Below are 15 germanium vacancies with their outward shift of the neighbours, defect formation energy and maximum shift of a host atom, calculated with LDA using VASP.

| crystal | crystal structure | defect | mean outward shift of neighbours (Å) | defect formation energy (eV) | max. shift of a host atom (Å) |
|---|---|---|---|---|---|
| Ge7C | P-43m | Ge vacancy (next to 4 Ge), cell of 31 atoms | -0.41 | 1.589 | 0.5 |
| Ge2Sn | P3m1 | Ge vacancy (next to 4 Ge), cell of 23 atoms | -0.57 | 1.588 | 2.0 |
| Ge3Sn | P3m1 | Ge vacancy (next to 4 Ge), cell of 35 atoms | -0.58 | 1.046 | 2.0 |
| Mg2TiGeO6 | R3 | Ge vacancy, cell of 39 atoms | 0.24 | 11.546 | 0.3 |
| Pt6SiGe2 | P-62m | Ge vacancy, cell of 26 atoms | -0.08 | 2.609 | 0.5 |
| SiGe | R3m | Ge vacancy (next to 1 Ge and 3 Si), +2.4% biaxial strain in the (0001) plane, cell of 31 atoms | -0.13 | 3.637 | 0.2 |
| Mg2SiGeN4 | P2_1 | Ge vacancy, cell of 31 atoms | 0.16 | 9.970 | 0.3 |
| GeSnO4 | Cmmm | Ge vacancy, cell of 23 atoms | 0.13 | 12.409 | 0.2 |
| Ge3N4 | I-43d | Ge vacancy, cell of 27 atoms | 0.00 | 8.799 | 0.1 |
| Si7Ge6C | Cm | Ge vacancy (site 2 of 6), cell of 27 atoms | -0.57 | 2.426 | 2.0 |
| Si2GeN4 | P2_1/m | Ge vacancy, cell of 27 atoms | 0.08 | 9.921 | 0.1 |
| Zn2GeSnO6 | R3 | Ge vacancy, cell of 39 atoms | 0.22 | 10.493 | 0.3 |
| Co4Si3Ge | R3 | Ge vacancy, cell of 31 atoms | -0.05 | 2.255 | 0.1 |
| GeO2 | P3_221 | Ge vacancy, cell of 26 atoms | -0.25 | 12.606 | 0.7 |
| Si3Ge2C | P3m1 | Ge vacancy (site 2 of 2), cell of 23 atoms | -0.49 | 1.710 | 0.6 |

The range of outward shift of the neighbours runs from -0.58 Å for the Ge vacancy in Ge3Sn up to 0.24 Å for the Ge vacancy in Mg2TiGeO6. There is a clear tendency here. Where the defect formation energy is higher, the outward shift of the neighbours is usually larger too. The Ge vacancy in GeO2 and the Ge vacancy in Si2GeN4 go against this. The Ge vacancy in GeO2 has the higher defect formation energy (12.606 eV against 9.921 eV), yet its outward shift of the neighbours is smaller (-0.25 Å against 0.08 Å). The Ge vacancy in Si7Ge6C and the Ge vacancy in Ge7C break the pattern too. With 2.426 eV, the Ge vacancy in Si7Ge6C has the higher defect formation energy of the two, while the Ge vacancy in Ge7C has 1.589 eV. Even so, the Ge vacancy in Si7Ge6C has the smaller outward shift of the neighbours: -0.57 Å, compared with -0.41 Å for the Ge vacancy in Ge7C. Crystals that contain carbon (3 of them) average -0.49 Å in outward shift of the neighbours, against -0.07 Å for the remainder.

We consider neutral defects only. Atoms removed or added are exchanged with the pure elements.